14 crystals of space group P2_1/c with their minimum direct gap and effective hole mass, calculated with PBEsol in VASP.

\begin{tabular}{lrr}
\hline
crystal & minimum direct gap (eV) & hole mass (mₑ) \\
\hline
MgNb2O6 & 3.28 & 3.329 \\
Sn2As2O7 & 2.15 & 1.721 \\
SrLa2SnO6 & 1.84 & 1.709 \\
TiTe2O6 & 2.96 & 1.580 \\
NbGaO4 & 2.33 & 1.511 \\
Ba2Bi2O5 & 1.98 & 1.351 \\
CaSc2ZrO6 & 3.26 & 1.143 \\
PbPS3 & 2.27 & 0.909 \\
Au2BiS3 & 0.73 & 0.753 \\
ZrTiPb2O6 & 1.32 & 0.584 \\
IrAs2 & 1.01 & 0.484 \\
CsSb & 0.58 & 0.478 \\
LaCuS2 & 1.21 & 0.455 \\
LaCuTeS & 0.34 & 0.265 \\
\hline
\end{tabular}

MgNb2O6 tops the table in effective hole mass with 3.329 mₑ, and LaCuTeS comes last with 0.265 mₑ. Mostly, a crystal with a larger minimum direct gap also has a larger effective hole mass. An exception is CaSc2ZrO6: its minimum direct gap is larger than that of Sn2As2O7 (3.26 eV against 2.15 eV), yet its effective hole mass is smaller (1.143 mₑ against 1.721 mₑ). Likewise, PbPS3 has a larger minimum direct gap than SrLa2SnO6 (2.27 eV against 1.84 eV) but a smaller effective hole mass (0.909 mₑ against 1.709 mₑ).